For 13 crystals of space group P4/mmm that contain oxygen, the minimum direct gaps were calculated with LDA, using Quantum ESPRESSO, and are listed below. The geometries had been relaxed with PBEsol before the present calculations. The mean atomic mass requires no calculation. It is fixed by the formula.

```
crystal    minimum direct gap (eV)  mean atomic mass (u)
Sr2HfPbO6                     1.29                 65.69
ScNbPb2O6                     1.39                 64.83
RbHf2InO6                     1.55                 65.33
RbHf2GaO6                     1.74                 60.82
HfSn3O6                       1.79                 63.06
NaYGe2O6                      1.94                 35.31
SrZrAl2O6                     2.31                 32.88
ZrHfPb2O6                     2.35                 78.01
RbHf2AlO6                     2.47                 56.54
Sr2HfTiO6                     2.50                 49.76
MgZnO2                        2.87                 30.42
Mg3ZnO4                       3.54                 25.29
Sr2ZrHfO6                     3.69                 54.09
```

- In the table, the minimum direct gap of Sr2ZrHfO6 (3.69 eV) is the largest, and that of Sr2HfPbO6 (1.29 eV) the smallest.
- The mean atomic mass and the minimum direct gap tend to move in opposite directions: where the mean atomic mass is higher, the minimum direct gap is mostly smaller.
- The tendency does not hold for ZrHfPb2O6 compared with RbHf2GaO6. Although the mean atomic mass of ZrHfPb2O6 is higher, at 78.01 u against 60.82 u, its minimum direct gap of 2.35 eV is larger than the 1.74 eV of RbHf2GaO6.
- The series RbHf2AlO6 2.47 eV, RbHf2GaO6 1.74 eV, RbHf2InO6 1.55 eV varies a single element down its group. Each step lowers the minimum direct gap.
- A mean minimum direct gap of 1.68 eV is found for the 3 crystals that contain lead, compared with 2.44 eV for the rest.